Below are 18 films with (010) faces with their surface energy and mean nearest-neighbour distance, all calculated with PBE using VASP 6.6.1.

```
crystal           crystal structure    film  surface energy (J/m²)  mean nearest-neighbour distance (Å)
Sc5InN6(010)                   C2/m  14.5 Å                   2.61                                 2.17
Fe5Ni(010)                     Cmmm  18.1 Å                   2.45                                 2.45
MgZn2CdO4(010)                 Amm2   4.0 Å                   2.37                                 1.97
TiTaSi4(010)                   Amm2   5.3 Å                   1.90                                 2.50
AlNiCu(010)                    Imm2   5.0 Å                   1.83                                 2.48
HfTiGe2(010)                   Amm2   3.8 Å                   1.66                                 2.67
TiMoGe2(010)                  P-6m2   4.5 Å                   1.58                                 2.56
ZrHfTiN3(010)                  Imm2   6.7 Å                   1.35                                 2.16
YNi(010)                       Pnma   6.2 Å                   1.26                                 2.62
ZrTi2N3(010)                   Immm   6.6 Å                   1.25                                 2.11
CuAgO2(010)                    C2/m   8.5 Å                   1.17                                 1.95
SnSiO4(010)                    Cmmm   9.8 Å                   1.15                                 1.86
LuSc2N3(010)                   Immm   9.2 Å                   1.14                                 2.23
CoNiAs2(010)                   Pnnm  12.5 Å                   0.82                                 2.35
TaNbSe3(010)                 P2_1/m   5.2 Å                   0.65                                 2.54
Ga4InSb2As3(010)               Imm2   6.4 Å                   0.50                                 2.57
AlAgSeS(010)                     Cc  12.5 Å                   0.34                                 2.37
NbBiO4(010)                    P2/c   5.7 Å                   0.31                                 1.96
```

Across this table, mean nearest-neighbour distance and surface energy vary without a clear connection.